Defect formation energy, maximum shift of a host atom and outward shift of the neighbours across a set of point defects in crystals that contain gallium

Listed below are defect formation energy, maximum shift of a host atom and outward shift of the neighbours of 15 point defects in crystals that contain gallium. Every value was calculated with MACE-MPA-0 using MACE.

| crystal | crystal structure | defect | defect formation energy (eV) | max. shift of a host atom (Å) | mean outward shift of neighbours (Å) |
|---|---|---|---|---|---|
| YGaO3 | R32 | Ga vacancy, cell of 39 atoms | 6.553 | 1.207 | 0.2 |
| GaIn3As2P2 | Pm | As vacancy (next to 1 Ga and 3 In), cell of 31 atoms | 1.563 | 0.671 | -0.3 |
| GaAlAs2 | R3m | As vacancy (next to 1 Al and 3 Ga), cell of 63 atoms | 2.999 | 0.426 | -0.4 |
| GaInAs2 | Pm | Ga vacancy (site 4 of 4), cell of 31 atoms | 2.274 | 0.409 | -0.2 |
| Al2Ga2GeO8 | C2/m | O vacancy (next to 2 Al and 1 Ge), cell of 25 atoms | 5.396 | 0.204 | 0.1 |
| Al3GaO6 | Cm | O vacancy (site 2 of 6), cell of 39 atoms | 6.983 | 0.198 | 0.0 |
| GaIn3N4 | P3m1 | In-on-Ga antisite (site 2 of 2), cell of 48 atoms | 0.601 | 0.168 | 0.2 |
| GaSb | zinc blende | Ga-on-Sb antisite, cell of 32 atoms | 1.077 | 0.152 | -0.2 |
| AlGa2P3 | P3m1 | Al vacancy, cell of 23 atoms | 3.326 | 0.141 | -0.1 |
| NbGaC2 | P6_3mc | C vacancy (next to 1 Ga and 3 Nb), cell of 31 atoms | 0.580 | 0.076 | 0.0 |
| GaAlN2 | Cm | Al-on-Ga antisite (site 1 of 3), cell of 48 atoms | -1.863 | 0.061 | -0.1 |
| Al5GaAs6 | P3m1 | Ga-on-As antisite (site 1 of 6), cell of 48 atoms | 1.968 | 0.049 | 0.0 |
| AlGaSbAs | R3m | Ga-on-As antisite, cell of 28 atoms | 1.223 | 0.041 | 0.0 |
| GaAgO2 | R-3m | Ga-on-Ag antisite, cell of 28 atoms | -0.367 | 0.040 | 0.0 |
| GaAl3As4 | Amm2 | Al-on-Ga antisite, cell of 64 atoms | -0.260 | 0.016 | 0.0 |

In most cases, the maximum shift of a host atom is larger where the defect formation energy is higher. The O vacancy in Al3GaO6 runs against this: its defect formation energy is higher than that of the As vacancy in GaIn3As2P2 (6.983 eV against 1.563 eV), yet its maximum shift of a host atom, 0.198 Å, is smaller than the 0.671 Å of the As vacancy in GaIn3As2P2. The same kind of exception occurs for the Ga-on-As antisite in Al5GaAs6 against the In-on-Ga antisite in GaIn3N4. With 1.968 eV, the Ga-on-As antisite in Al5GaAs6 has the higher defect formation energy of the two (0.601 eV for the In-on-Ga antisite in GaIn3N4), while its maximum shift of a host atom of 0.049 Å is smaller than the 0.168 Å of the In-on-Ga antisite in GaIn3N4. With 1.207 Å, the Ga vacancy in YGaO3 has the largest maximum shift of a host atom in the table, while the Al-on-Ga antisite in GaAl3As4 has the smallest, 0.016 Å. The defects are neutral, and their energies are for atoms exchanged with the pure elements.